Density and band gap of crystals that contain scandium

For 11 crystals that contain scandium, the density and band gap were calculated with PBE using GPAW 26.7.0. The values are given below. Volumes calculated with PBE tend to be slightly too large, so the densities come out slightly too low.

```
crystal                density (g/cm³)  band gap (eV)
ScTaSi2O8 (I-4m2)                5.308           3.57
ScTaPb2O6 (Pmm2)                 8.652           2.50
ScCrO3 (R32)                     4.424           1.29
ScAlSb2 (P3m1)                   3.948           0.98
Sc2CoIrO6 (C2/m)                 6.849           0.37
ScCuSeO (Pmm2)                   5.163           0.20
ScN (WC type)                    4.161           0.00
ScNbS3 (R-3)                     3.920           0.00
ScGa3N4 (Pm-3m)                  6.228           0.00
Na3Sc3Ag6As4P2 (P321)            5.711           0.00
ScPb2BiO6 (P4/mmm)               8.674           0.00
```

Although the density is nearly equal for ScTaPb2O6 (8.652 g/cm³) and ScPb2BiO6 (8.674 g/cm³), their band gap differs clearly: 2.50 eV against 0.00 eV. No clear relation between density and band gap is seen in this table. The 6 crystals that contain oxygen have a mean band gap of 1.32 eV. For the remaining crystals it is 0.20 eV.